Below are effective hole mass, effective electron mass and minimum direct gap for 7 crystals that contain silicon, as obtained from calculations with GLLB-SC in GPAW 26.7.0. Structures used here come from an earlier relaxation with PBEsol. Mean atomic mass is given for reference and is fixed by the formula of each crystal.

```
crystal,structure,hole mass (mₑ),mean atomic mass (u),electron mass (mₑ),minimum direct gap (eV)
ZnSiO3,Ibam,1.687,28,0.5,6.6
HfSiO4,Cmmm,2.042,45,0.6,4.5
Si2GeC3,P6_3mc,0.654,27,0.5,4.5
SiGe3O8,Immm,1.428,31,0.3,4.3
Ge2SiN4,R3m,0.953,33,0.4,3.7
MgSiAs2,Pna2_1,0.353,51,0.4,2.7
Si5PbC6,P3m1,0.698,35,0.4,1.4
```

The data show a tendency for minimum direct gap to increase with effective electron mass: entries with a larger effective electron mass mostly have a larger minimum direct gap. MgSiAs2 and SiGe3O8 do not follow this tendency. MgSiAs2 has the larger effective electron mass (0.4 mₑ against 0.3 mₑ), but its minimum direct gap is smaller (2.7 eV against 4.3 eV). ZnSiO3 has the largest minimum direct gap, at 6.6 eV. Si5PbC6 has the smallest, at 1.4 eV. Of the crystals listed, 3 contain oxygen. Their mean minimum direct gap is 5.1 eV, against 3.1 eV for the others.